The table holds calculated formation energy, electron mean free path at 300 K, c-axis Drude plasma energy and electron–phonon coupling constant of 8 crystals of space group I4/mmm that contain platinum. Method: r2SCAN. Program: unnamed code.

| crystal | formation energy (eV/atom) | electron mean free path at 300 K (nm) | c-axis Drude plasma energy (eV) | electron–phonon coupling λ |
|---|---|---|---|---|
| CuPt3 | -0.0968 | 5 | 4.465 | 0.6 |
| Pd3Pt | -0.0177 | 5 | 6.472 | 0.5 |
| PtRh3 | -0.0235 | 7 | 8.577 | 0.4 |
| Pt3W | -0.2497 | 6 | 3.971 | 0.4 |
| Pt3Mo | -0.2851 | 7 | 3.967 | 0.4 |
| Au3Pt | 0.0271 | 43 | 7.355 | 0.1 |
| Cu3Pt | -0.1439 | 36 | 6.890 | 0.1 |
| Ag3Pt | -0.0131 | 47 | 6.586 | 0.1 |

Where the c-axis Drude plasma energy is higher, the formation energy is mostly higher too. PtRh3 and Ag3Pt break the trend. The c-axis Drude plasma energy is higher for PtRh3 (8.577 eV) than for Ag3Pt (6.586 eV). The formation energy is lower for PtRh3 (-0.0235 eV/atom) than for Ag3Pt (-0.0131 eV/atom). The c-axis Drude plasma energy is highest for PtRh3 (8.577 eV) and lowest for Pt3Mo (3.967 eV). Series with one element moving down a group: Cu3Pt 6.890 eV, Ag3Pt 6.586 eV, Au3Pt 7.355 eV. The c-axis Drude plasma energy does not change in one direction throughout.